# Crystals of the CdI2 type: minimum optical phonon frequency, lattice parameter c, maximum zone-centre phonon frequency without LO shift and volume per atom

What follows is a table of 12 crystals of the CdI2 type. The minimum optical phonon frequency, lattice parameter c, maximum zone-centre phonon frequency without LO shift and volume per atom in it were calculated at the LDA level with SIESTA.

```
crystal,min. optical phonon at Γ (cm⁻¹),c (Å),"max. phonon at Γ, no LO shift (cm⁻¹)",volume per atom (Å³)
MgI2,71,6.698,278,32.6
NbTe2,114,6.622,260,25.4
SnS2,206,5.571,334,21.7
NbSe2,152,6.085,312,20.6
TaSe2,157,6.041,269,20.3
VSe2,151,5.923,358,18.4
NbS2,235,5.622,408,17.7
TaS2,228,5.626,381,17.6
SiS2,242,5.702,578,17.5
HfO2,307,4.524,570,13.3
GeO2,417,4.433,601,10.6
SiO2,566,4.404,853,9.0
```

Of all the entries, SiO2 has the smallest lattice parameter c (4.404 Å), while MgI2 has the largest (6.698 Å). There is a general tendency for the lattice parameter c to be smaller when the minimum optical phonon frequency is higher, but it is a tendency, not a strict rule.

For SiS2 and SnS2, the minimum optical phonon frequency is 242 cm⁻¹ and 206 cm⁻¹, and the lattice parameter c is 5.702 Å and 5.571 Å. Here the crystal with the higher minimum optical phonon frequency has the larger lattice parameter c, against the tendency. A clean example is NbS2 5.622 Å, NbSe2 6.085 Å, NbTe2 6.622 Å: one element runs down its group and the lattice parameter c increases steadily. The mean lattice parameter c is 4.454 Å for the 3 crystals that contain oxygen and 5.988 Å for all the others.